The following band gaps of 8 crystals of space group R-3 were calculated with GPAW at the HSE06@PBE level. Before these calculations, all structures had been relaxed with PBE. The formula alone fixes the mean atomic mass, so this column is not a computed result.

```
crystal    band gap (eV)  mean atomic mass (u)
Li8HfO6            7.201                 22.00
Al2O3              7.470                 20.39
KSbP2O8            4.792                 29.23
Li2NbSbO6          4.437                 32.45
Tl6TeO6            2.312                111.53
In2O3              2.460                 55.53
Ga2O3              4.026                 37.49
LiNbO3             5.838                 29.57
```

Crystals with a higher mean atomic mass mostly have a smaller band gap, though not without exception. LiNbO3 and KSbP2O8 go against this tendency: LiNbO3 has the higher mean atomic mass (29.57 u against 29.23 u), yet its band gap is larger (5.838 eV against 4.792 eV). The band gap of Al2O3, 7.470 eV, is the largest band gap listed, while that of Tl6TeO6, 2.312 eV, is the smallest band gap.